Lattice parameter a, density and formation energy of crystals of space group P3m1 that contain bismuth

For each of 12 crystals of space group P3m1 that contain bismuth, lattice parameter a, density and formation energy are given. These were obtained with LDA, run in GPAW.

| crystal | a (Å) | density (g/cm³) | formation energy (eV/atom) |
|---|---|---|---|
| CoCuSnBi | 4.0061 | 10.578 | -0.001 |
| ZnGaNiBi | 4.0581 | 9.464 | -0.082 |
| NbBiCl | 3.2055 | 8.361 | -0.603 |
| Ga3In2AuBi6 | 4.4805 | 8.071 | 0.088 |
| LaMn2BiSb | 4.3938 | 7.903 | -0.016 |
| CdSiBi2 | 4.4814 | 7.180 | 0.344 |
| B3BiAs2 | 3.5070 | 7.071 | 0.352 |
| CaMn2BiSb | 4.2445 | 6.823 | 0.018 |
| AlBBiAs | 3.3115 | 6.775 | 0.292 |
| GaInBiAs | 4.3208 | 6.755 | -0.080 |
| Be2BiI | 4.0862 | 6.029 | 0.150 |
| Al3BiAs2 | 4.1306 | 4.861 | -0.234 |

The largest lattice parameter a is found for CdSiBi2 (4.4814 Å), the smallest for NbBiCl (3.2055 Å). The density and the lattice parameter a vary independently of each other in this set, as far as can be seen. Similar density does not imply similar lattice parameter a, as shown by CaMn2BiSb (6.823 g/cm³, 4.2445 Å) and AlBBiAs (6.775 g/cm³, 3.3115 Å).